## Calculated defect formation energy and gap between filled and empty levels of point defects in crystals that contain oxygen

Table contents: defect formation energy and gap between filled and empty levels of 7 point defects in crystals that contain oxygen, from PBE calculations performed with Quantum ESPRESSO.

| crystal | crystal structure | defect | defect formation energy (eV) | gap between filled and empty levels (eV) |
|---|---|---|---|---|
| Rh2O3 | R-3c | O vacancy, cell of 39 atoms | 1.5 | 0.194 |
| BaZrO3 | I4/mcm | Zr vacancy, cell of 29 atoms | 16.1 | 0.000 |
| BaTiO3 | P6_3/mmc | Ti vacancy (site 2 of 2), cell of 29 atoms | 14.4 | 0.000 |
| ZrHf3O8 | I-42m | Hf vacancy (site 2 of 2), cell of 23 atoms | 16.1 | 0.000 |
| Na5CoSO2 | P4/mmm | B interstitial, cell of 37 atoms | 2.1 | 0.625 |
| Hf2TiVO8 | P2/m | O vacancy (next to 1 Hf and 2 V), cell of 23 atoms | 4.0 | 0.000 |
| MgCd2O3 | P-3m1 | Cd vacancy, cell of 23 atoms | 3.9 | 0.000 |

Crystals with a larger gap between filled and empty levels tend to have a lower defect formation energy. The B interstitial in Na5CoSO2 deviates from this trend: its gap between filled and empty levels (0.625 eV) exceeds that of the O vacancy in Rh2O3 (0.194 eV), yet its defect formation energy (2.1 eV) is higher than that of the O vacancy in Rh2O3 (1.5 eV). Defects are treated in the neutral charge state. Formation energies are given relative to the pure elements as reservoirs.